### Results for crystals that contain calcium: elastic constant C12 and elastic constant C13

Listed below are the elastic constant C12 and elastic constant C13 of 12 crystals that contain calcium. All values were calculated at the PBE level, with SIESTA used throughout.

\begin{tabular}{lrrr}
\hline
crystal & structure & C12 (GPa) & C13 (GPa) \\
\hline
Ca4Li2CdAg & R-3m & 18 & 14.9 \\
Ca4Li2ZnCd & R-3m & 18 & 13.7 \\
Ca4Li2CdHg & R-3m & 21 & 16.5 \\
SrCaAsBr & P4/mmm & 31 & 9.3 \\
CaHgGeSe3 & P-6 & 32 & 9.0 \\
CaCdGeSe3 & P-6 & 44 & 19.5 \\
CaMn2AsP & P3m1 & 44 & 33.4 \\
CaCu5 & P6/mmm & 61 & 65.4 \\
CaAuAs & P6\_3/mmc & 83 & 23.4 \\
CaZnO2 & P-6m2 & 112 & 67.8 \\
CaSc2CO2 & I4/mmm & 123 & 74.9 \\
CaCuO2 & P4/mmm & 145 & 26.9 \\
\hline
\end{tabular}

Averaged over the 3 crystals that contain oxygen, the elastic constant C12 is 127 GPa. For the remaining crystals, the average is 39 GPa. Where the elastic constant C12 is higher, the elastic constant C13 is mostly higher too. A departure from this tendency is seen for CaHgGeSe3 and Ca4Li2CdAg. Although the elastic constant C12 of CaHgGeSe3 (32 GPa) is higher than that of Ca4Li2CdAg (18 GPa), its elastic constant C13 is lower, at 9.0 GPa against 14.9 GPa.